The table lists band gap, electron affinity, mean nearest-neighbour distance and surface energy for 7 films with (11-20) faces. All values were calculated with PBE in GPAW 26.7.0.

```
crystal            crystal structure   film  band gap (eV)  electron affinity (eV)  mean nearest-neighbour distance (Å)  surface energy (J/m²)
BaSrF4(11-20)                   R-3m  6.5 Å            5.2                   0.975                               2.5171                   0.45
CrAuO2(11-20)                   R-3m  6.1 Å            0.3                   4.011                               1.9634                   1.13
ZnGeN2(11-20)                   P3m1  6.4 Å            0.4                   4.965                               1.8659                   1.05
BaCd2P2(11-20)                 P-3m1  8.9 Å            0.7                   3.148                               2.7366                   0.56
Cd2SeS(11-20)                    R3m  8.6 Å            1.5                   4.381                               2.5384                   0.29
Ge2SnPb(11-20)                   R3m  4.5 Å            0.3                   4.125                               2.6956                   0.46
ScTaPd2Sn2(11-20)                R3m  4.5 Å            0.2                   3.919                               2.6291                   1.38
```

The band gap ranges from 0.2 eV for ScTaPd2Sn2(11-20) to 5.2 eV for BaSrF4(11-20). As a rule, a larger band gap comes with a lower surface energy. The rule is not strict. Compare ZnGeN2(11-20) with Ge2SnPb(11-20). ZnGeN2(11-20) has the larger band gap: 0.4 eV against 0.3 eV. Its surface energy is higher, though: 1.05 J/m² against 0.46 J/m².